## The calculated band gaps of a set of crystals that contain fluorine

Using LDA+SOC in FLEUR, we calculated the band gaps of 6 crystals that contain fluorine, and the results are collected in the table below. The crystal structures had already been relaxed with r2SCAN before these calculations were made. The mean atomic mass in the table is not a calculated result, but follows directly from each formula.

```
crystal	mean atomic mass (u)	band gap (eV)
CsF (rock salt)	75.95	5.0
KF (rock salt)	29.05	5.9
PbClF (P4/nmm)	87.22	3.0
PbIF (P4/nmm)	117.70	1.6
PbBrF (P4/nmm)	102.03	2.2
RbF (rock salt)	52.23	5.3
```

- KF has the largest band gap in the table, 5.9 eV, and PbIF the smallest band gap, 1.6 eV.
- The order by mean atomic mass is a perfect mirror image of the order by band gap.
- Those 3 crystals that contain lead come out at 2.3 eV for the mean band gap, and the remaining crystals at 5.4 eV.